Using Quantum ESPRESSO with PBE, I obtained electron affinity, minimum direct gap and surface energy for 7 films with (100) faces that contain nitrogen. These are listed in the table.

\begin{tabular}{lrrrrr}
\hline
crystal & crystal structure & film & electron affinity (eV) & minimum direct gap (eV) & surface energy (J/m²) \\
\hline
Sc5AlN6(100) & C2/m & 9.4 Å & 2.61 & 0.755 & 2.5 \\
Al4N3F3(100) & C2 & 16.4 Å & 3.15 & 1.671 & 1.7 \\
HfNF(100) & Pmn2\_1 & 6.6 Å & 2.74 & 2.139 & 1.5 \\
LiSiNO(100) & Pca2\_1 & 10.5 Å & 2.40 & 3.659 & 1.5 \\
Sc4InN5(100) & I4/m & 14.4 Å & 2.75 & 1.317 & 1.5 \\
Sc5GaN6(100) & C2/m & 13.5 Å & 3.25 & 0.269 & 1.1 \\
Au4N3F3(100) & C2 & 9.0 Å & 5.77 & 0.376 & 0.5 \\
\hline
\end{tabular}

On the whole, a larger minimum direct gap goes with a smaller electron affinity in this table. This does not hold for Al4N3F3(100) and Sc5AlN6(100). Although Al4N3F3(100) has the larger minimum direct gap (1.671 eV against 0.755 eV), its electron affinity of 3.15 eV is larger than that of Sc5AlN6(100), 2.61 eV. I separated the 3 crystals that contain scandium from the rest. Their mean minimum direct gap is 0.780 eV, that of the rest 1.961 eV.